For 12 point defects in crystals that contain iron, the table gives the density of states near the Fermi level and maximum atomic spin moment calculated with rev-vdW-DF2 in VASP 6.6.1.

```
crystal   crystal structure                                       defect  DOS within 0.4 eV of the Fermi level (states/eV per atom)  max. spin moment of an atom (μB)
VFeTe4                P-6m2  Te vacancy (next to 3 Fe), cell of 23 atoms                                                      0.781                               1.4
NbFeSe4               P-6m2                   Ni-doped, cell of 24 atoms                                                      0.703                               1.6
FeCuSe2              P4/nmm                                       25% Co                                                      0.892                               1.7
FeTe                 P4/nmm                 Te vacancy, cell of 31 atoms                                                      0.792                               2.3
Fe2AsCl                P4mm                                      12.5% S                                                      0.594                               2.3
Fe2AsI                 P4mm                                     12.5% Sn                                                      0.702                               2.3
Fe3Co                P4/mmm                                       25% Pd                                                      0.783                               2.6
FeI3               P6_3/mcm                 Fe vacancy, cell of 23 atoms                                                      1.106                               2.8
FeI2              CdI2 type                   Cr-doped, cell of 24 atoms                                                      0.972                               3.3
VFeN2Cl2              P-6m2                                      12.5% S                                                      0.321                               3.4
FeRuCl6               P-31m             H interstitial, cell of 25 atoms                                                      0.755                               3.5
FeBr2             CdI2 type                                       25% Ag                                                      0.854                               3.6
```

Across the table, knowing the maximum atomic spin moment of a crystal says little about its density of states near the Fermi level. Density of states near the Fermi level averages 0.557 states/eV per atom among the 3 crystals that contain chlorine and 0.843 states/eV per atom among the others. The highest density of states near the Fermi level in the table belongs to the Fe vacancy in FeI3 (1.106 states/eV per atom), the lowest to VFeN2Cl2 with 12.5% S (0.321 states/eV per atom).